The table below lists the maximum zone-centre phonon frequency without LO shift, longitudinal speed of sound and Debye temperature of 12 crystals that contain calcium, all calculated with PET-MAD-S 1.6+D3(BJ) in UPET.

```
crystal      structure  max. phonon at Γ, no LO shift (cm⁻¹)  longitudinal speed of sound (km/s)  elastic Debye temperature (K)
Ba3CaBr8         Pm-3m                                   147                                3.14                            150
Ca2AgSb        Heusler                                   179                                3.89                            247
K2Ca2BrCl5        Cmmm                                   301                                3.95                            189
Ca4CI4          I4/mmm                                   360                                4.01                            247
Rb2Ca2BrCl5       Cmmm                                   299                                4.06                            236
Ba3CaH8          Pm-3m                                  1039                                4.37                            346
CaPbF4            R-3m                                   328                                4.52                            305
Ca4CBr4         I4/mmm                                   372                                4.70                            307
CaCu2SiSeS3         Cm                                   517                                4.74                            260
CaAlSbO         P6_3mc                                   775                                5.25                            363
SrCa2SbN        P4/mmm                                   324                                5.44                            385
CaAlPO          P6_3mc                                   812                                7.44                            548
```

Ba3CaH8 stands out with the highest maximum zone-centre phonon frequency without LO shift, 1039 cm⁻¹, whereas the lowest value, 147 cm⁻¹, is found for Ba3CaBr8. There is a general tendency for the maximum zone-centre phonon frequency without LO shift to be higher where the Debye temperature is higher. A counterexample is SrCa2SbN, whose Debye temperature (385 K) is higher than that of CaCu2SiSeS3 (260 K) but whose maximum zone-centre phonon frequency without LO shift (324 cm⁻¹) is lower than the value for CaCu2SiSeS3 (517 cm⁻¹). The 4 crystals that contain bromine have a mean maximum zone-centre phonon frequency without LO shift of 280 cm⁻¹, compared with 542 cm⁻¹ for the others.

Some of these crystals exist only on paper, and calculations like these do not show which of them can be made.